For 8 crystals of space group Amm2, the transverse speed of sound, lattice parameter c and bulk modulus were calculated with Stillinger-Weber using LAMMPS, and the results are given below.

```
crystal,transverse speed of sound (km/s),c (Å),bulk modulus (GPa)
Zn4TeSeS2,2.71,11.3428,85.6
ZnCd2HgS4,2.46,11.4179,66.0
CdHg3SeS3,1.91,11.8174,63.2
Hg4TeSeS2,1.54,12.1958,55.6
Cd2Hg2TeSeS2,1.92,12.1922,54.6
Cd4TeSeS2,2.41,12.1222,54.1
ZnCd3Te2Se2,2.09,12.4225,51.9
Cd4Te3Se,1.94,12.7610,45.1
```

The highest bulk modulus in the table belongs to Zn4TeSeS2 (85.6 GPa), the lowest to Cd4Te3Se (45.1 GPa). Crystals with a higher bulk modulus mostly have a smaller lattice parameter c, though not without exception. Hg4TeSeS2 has a higher bulk modulus than Cd4TeSeS2 (55.6 GPa against 54.1 GPa), yet its lattice parameter c is larger: 12.1958 Å against 12.1222 Å. The mean bulk modulus is 67.8 GPa among the 3 crystals that contain zinc and 54.5 GPa among the others.